### Results: minimum direct gap, density and volume per atom for crystals of two elements

This table holds the minimum direct gap, density and volume per atom of 8 crystals of two elements, calculated with LDA in GPAW. The mean atomic mass column comes straight from the formula, not from the calculations.

```json
[
  {"crystal": "B4C", "structure": "R-3m", "minimum direct gap (eV)": 1.474, "density (g/cm³)": 2.567, "volume per atom (Å³)": 7.147, "mean atomic mass (u)": 11.1},
  {"crystal": "BeF2", "structure": "fluorite", "minimum direct gap (eV)": 7.824, "density (g/cm³)": 3.494, "volume per atom (Å³)": 7.448, "mean atomic mass (u)": 15.7},
  {"crystal": "SiO2", "structure": "I-4", "minimum direct gap (eV)": 5.718, "density (g/cm³)": 2.121, "volume per atom (Å³)": 15.678, "mean atomic mass (u)": 20.0},
  {"crystal": "GeO2", "structure": "I4_1/amd", "minimum direct gap (eV)": 3.088, "density (g/cm³)": 5.622, "volume per atom (Å³)": 10.301, "mean atomic mass (u)": 34.9},
  {"crystal": "MgSe", "structure": "NiAs type", "minimum direct gap (eV)": 2.464, "density (g/cm³)": 4.358, "volume per atom (Å³)": 19.675, "mean atomic mass (u)": 51.6},
  {"crystal": "BSb", "structure": "wurtzite", "minimum direct gap (eV)": 1.490, "density (g/cm³)": 6.387, "volume per atom (Å³)": 17.233, "mean atomic mass (u)": 66.3},
  {"crystal": "GaSe", "structure": "P6_3mc", "minimum direct gap (eV)": 0.773, "density (g/cm³)": 5.246, "volume per atom (Å³)": 23.533, "mean atomic mass (u)": 74.3},
  {"crystal": "InTe", "structure": "R3m", "minimum direct gap (eV)": 0.171, "density (g/cm³)": 6.043, "volume per atom (Å³)": 33.304, "mean atomic mass (u)": 121.2}
]
```

As a rule in this table, a larger volume per atom goes together with a higher mean atomic mass. One pair that does not fit is SiO2 (volume per atom 15.678 Å³, mean atomic mass 20.0 u) and GeO2 (volume per atom 10.301 Å³, mean atomic mass 34.9 u). The volume per atom of SiO2 is larger, and still its mean atomic mass is lower. InTe has the largest volume per atom in the table, 33.304 Å³, and B4C has the smallest volume per atom, 7.147 Å³.